This table holds calculated density of states near the Fermi level and degree of spin polarisation near the Fermi level for 11 crystals that contain vanadium. The method is PBE+D3(BJ), and the program is the unnamed code.

```
crystal	structure	DOS within 0.2 eV of the Fermi level (states/eV per atom)	degree of spin polarisation (%)
VPtSe3S	P3m1	0.460	77
V2Se3S	P3m1	0.530	35
HfVS4	C2/m	0.473	84
VBrO	Pmmn	0.772	100
VSnTe4	P3m1	0.753	52
V2TeS3	P3m1	0.610	45
VClO	Pmmn	0.742	100
VS2	Imma	0.345	83
VSn2S6	P-3m1	0.293	86
VSnSe4	P3m1	0.419	70
HfVS4	P2/m	0.457	85
```

The density of states near the Fermi level is highest for VBrO, at 0.772 states/eV per atom, and lowest for VSn2S6, at 0.293 states/eV per atom. No clear link between degree of spin polarisation near the Fermi level and density of states near the Fermi level appears here. The 7 crystals that contain sulfur have a mean density of states near the Fermi level of 0.453 states/eV per atom. The others average 0.671 states/eV per atom.